### Calculated elastic constant C12, elastic constant C11 and longitudinal speed of sound of crystals that contain silicon

We report here the elastic constant C12, elastic constant C11 and longitudinal speed of sound of 13 crystals that contain silicon, as calculated at the SevenNet-0 level in SevenNet.

```
crystal               C12 (GPa)  C11 (GPa)  longitudinal speed of sound (km/s)
Cd2SiGeO6 (R3)              137      286.2                                5.88
MnSiO3 (R-3)                163      363.9                                7.83
CoRuSiGe (P4mm)             149      246.9                                5.05
SiGe3 (P-4m2)                41       90.3                                4.48
Co2PtSi6 (P-3m1)            154      192.2                                5.47
SiPbB2O6 (R-3)               83      293.6                                6.04
Mg2SiGeO6 (R3)              140      357.4                                8.42
Ba3VGa3Si2O14 (P321)         67      138.6                                5.54
SiGe9 (R3m)                  39       71.3                                3.81
ZrSiS4 (I4_1/amd)            37       95.0                                5.84
VSiC2 (P3m1)                146      273.1                                8.25
Pd3PtSi8 (Pm-3m)            102      159.0                                4.87
CdCo2Si (P4/mmm)            170      312.6                                5.64
```

Values of the elastic constant C12 range from 37 GPa for ZrSiS4 to 170 GPa for CdCo2Si. Broadly speaking, the elastic constant C11 follows the elastic constant C12: where one is higher, the other is usually higher.

Co2PtSi6 and SiPbB2O6 depart from this pattern: with 154 GPa against 83 GPa, Co2PtSi6 has the higher elastic constant C12, yet its elastic constant C11 of 192.2 GPa is lower than the 293.6 GPa found for SiPbB2O6. Of the crystals in the table, 3 contain cobalt. Their mean elastic constant C12 is 158 GPa, whereas the remaining crystals average 96 GPa.